Each of the 12 point defects in crystals that contain silicon in the table was calculated with PBEsol in GPAW 26.7.0, and the columns give the resulting maximum shift of a host atom, outward shift of the neighbours and defect formation energy.

```
crystal    crystal structure                                                       defect  max. shift of a host atom (Å)  mean outward shift of neighbours (Å)  defect formation energy (eV)
SiC                 wurtzite                           Si-on-C antisite, cell of 36 atoms                          0.274                                 0.255                           4.7
Si4SnC5                  R3m             Si-on-C antisite (site 2 of 5), cell of 40 atoms                          0.411                                 0.237                           4.2
Si5Ge                  I-4m2                   Si vacancy (site 3 of 3), cell of 29 atoms                          0.444                                -0.320                           3.2
Si7Ge                    R3m                   Si vacancy (site 4 of 7), cell of 31 atoms                          0.835                                 0.178                           2.9
WMoSi2Ge2               P4mm    Ge vacancy (next to 1 Mo, 5 Si and 4 W), cell of 23 atoms                          0.223                                -0.059                           2.4
Si3SnPbC3                  –             C vacancy (site 1 of 3), sheet, cell of 31 atoms                          0.207                                 0.112                           2.3
SiGe2Sn                   Pm                   Ge vacancy (site 6 of 6), cell of 23 atoms                          0.556                                -0.347                           1.5
Si2Ge2Sn                  Cm  Si-on-Ge antisite (next to 3 Si and 1 Sn), cell of 30 atoms                          0.041                                -0.040                           0.1
SiGe                      Cm  Ge-on-Si antisite (next to 3 Ge and 1 Si), cell of 36 atoms                          0.041                                 0.038                           0.0
Si4GeSn3                 R3m           Sn-on-Si antisite (next to 4 Si), cell of 32 atoms                          0.167                                 0.159                           0.0
Si3Ge5Sn2               Imm2            Ge-on-Si antisite (site 1 of 2), cell of 30 atoms                          0.043                                 0.041                          -0.1
SiGeO4                C222_1                          Si-on-Ge antisite, cell of 24 atoms                          0.146                                -0.126                          -3.5
```

As a tendency, the defect formation energy grows with the maximum shift of a host atom across these crystals. The tendency does not hold for the Si vacancy in Si7Ge and the Si-on-C antisite in SiC. With 0.835 Å against 0.274 Å, the Si vacancy in Si7Ge leads in maximum shift of a host atom, while its defect formation energy of 2.9 eV is lower than the 4.7 eV of the Si-on-C antisite in SiC. The Si-on-Ge antisite in SiGeO4 and the Si-on-Ge antisite in Si2Ge2Sn also break the tendency: the Si-on-Ge antisite in SiGeO4 has the larger maximum shift of a host atom, 0.146 Å compared with 0.041 Å, while its defect formation energy of -3.5 eV is lower than the 0.1 eV of the Si-on-Ge antisite in Si2Ge2Sn. The energies listed are for neutral defects, where atoms are exchanged with the pure elements.